Below are the calculated maximum zone-centre phonon frequency without LO shift and Fermi velocity of 8 crystals that contain iridium. All values come from r2SCAN calculations in GPAW 26.7.0.

```
crystal     structure  max. phonon at Γ, no LO shift (cm⁻¹)  mean Fermi velocity (×10⁵ m/s)
MgAlIr2       Heusler                                   366                            10.3
LiZn2Ir       Heusler                                   384                             9.5
Al2Ir    antifluorite                                   324                             8.8
Sc2ZnIr       Heusler                                   260                             5.5
MgIr2Si       Heusler                                   378                             3.6
NbCo2Ir        P4/mmm                                   239                             3.6
AlIr3      Cu3Au type                                   262                             3.5
GaIr3      Cu3Au type                                   191                             3.1
```

Among these crystals, the maximum zone-centre phonon frequency without LO shift is highest for LiZn2Ir, at 384 cm⁻¹, and lowest for GaIr3, at 191 cm⁻¹. In general, the maximum zone-centre phonon frequency without LO shift is higher where the Fermi velocity is higher. The tendency fails for Al2Ir and MgIr2Si. Although Al2Ir has the higher Fermi velocity, 8.8 ×10⁵ m/s against 3.6 ×10⁵ m/s, its maximum zone-centre phonon frequency without LO shift of 324 cm⁻¹ is lower than the 378 cm⁻¹ of MgIr2Si.